Results for crystals that contain fluorine: band gap, maximum zone-centre phonon frequency without LO shift and minimum optical phonon frequency

The table lists the band gap, maximum zone-centre phonon frequency without LO shift and minimum optical phonon frequency of 7 crystals that contain fluorine. All values were calculated with PBEsol in VASP 6.6.1.

```
crystal           band gap (eV)  max. phonon at Γ, no LO shift (cm⁻¹)  min. optical phonon at Γ (cm⁻¹)
BaAgSeF (P4/nmm)          1.279                                   263                               55
ZnPdF6 (R-3)              1.624                                   576                              136
BaZnCl2F2 (R-3m)          3.158                                   427                             -168
Co2NF (P-4m2)             0.000                                   919                              122
HfF2 (I4/mmm)             0.000                                   473                              136
AuF (I4_1/amd)            0.390                                   440                               48
AgBiF4 (Pmn2_1)           2.060                                   397                               35
```

The minimum optical phonon frequency tends to fall as the band gap rises. It is mostly lower where the band gap is larger. ZnPdF6 is an exception. Its band gap is larger than that of AuF, 1.624 eV against 0.390 eV. Yet its minimum optical phonon frequency is higher, 136 cm⁻¹ against 48 cm⁻¹. The phonon table lists imaginary frequencies as negative numbers. Any such value means the structure is not stable in this arrangement.